### Substitution energy and distance to the site's neighbours of point defects in crystals that contain gallium

For this table we took 6 point defects in crystals that contain gallium and ran PBEsol calculations in VASP 6.6.1 to get their substitution energy and distance to the site's neighbours.

```
crystal      crystal structure                             defect  substitution energy (eV)  mean distance to neighbours (Å)
Al2Ga3N5                    Cm         Cd-doped, cell of 30 atoms                       5.7                           2.1718
Ga2AgSbS5                    –  Sn-doped, sheet, cell of 36 atoms                      -0.6                           2.7832
AlGa2In2As5                R3m         Sn-doped, cell of 30 atoms                       0.7                           2.6212
AlGa5As2N4                P3m1         Se-doped, cell of 36 atoms                       0.6                           2.4977
Sc2Al3GaN6                Amm2          C-doped, cell of 24 atoms                       4.1                           2.1306
GaIn5As5P                 P3m1         Ge-doped, cell of 36 atoms                       1.1                           2.5848
```

The highest substitution energy in the table belonged to Cd-doped Al2Ga3N5 (5.7 eV), and the lowest substitution energy belonged to Sn-doped Ga2AgSbS5 (-0.6 eV). When we lined up substitution energy against distance to the site's neighbours, the crystals with a higher substitution energy mostly had a smaller distance to the site's neighbours, though not in every case. Take Cd-doped Al2Ga3N5 and C-doped Sc2Al3GaN6. Cd-doped Al2Ga3N5 had a higher substitution energy (5.7 eV vs. 4.1 eV) but a larger distance to the site's neighbours (2.1718 Å vs. 2.1306 Å), which went against the trend. Averaged over the 3 crystals that contain nitrogen, the substitution energy came to 3.5 eV, and over the rest to 0.4 eV.